Calculations with PBEsol in Quantum ESPRESSO 7.5 gave the mean nearest-neighbour distance, work function and surface energy shown here. The set covers 11 films with (001) faces.

| crystal | crystal structure | film | mean nearest-neighbour distance (Å) | work function (eV) | surface energy (J/m²) |
|---|---|---|---|---|---|
| TiAu4(001) | I4/m | 5.9 Å | 2.7798 | 4.61 | 1.75 |
| Ti3Sn(001) | Cmcm | 9.4 Å | 2.7529 | 4.35 | 1.76 |
| Nb(001) | bcc | 8.2 Å | 2.7328 | 3.72 | 2.60 |
| W2Mo(001) | Fmmm | 6.7 Å | 2.6623 | 4.97 | 3.62 |
| ZrGe2(001) | Cmcm | 7.5 Å | 2.6197 | 4.21 | 1.40 |
| PdRuSi2(001) | P2_1 | 9.4 Å | 2.4097 | 4.82 | 2.04 |
| TiNiSi(001) | Pnma | 7.0 Å | 2.3701 | 4.03 | 2.88 |
| HfC(001) | rock salt | 9.2 Å | 2.2562 | 4.02 | 1.98 |
| LaTiO3(001) | Pnma | 11.0 Å | 2.0433 | 2.69 | 1.23 |
| CoO(001) | rock salt | 12.5 Å | 2.0275 | 4.40 | 0.55 |
| RhO2(001) | rutile | 7.7 Å | 1.9006 | 5.45 | 2.32 |

The surface energy gives no useful guide to the work function for these crystals. Top of the range in surface energy: W2Mo(001), 3.62 J/m². Bottom: CoO(001), 0.55 J/m². Group 1: the 3 crystals that contain oxygen, mean surface energy 1.37 J/m². Group 2: all others, mean surface energy 2.25 J/m².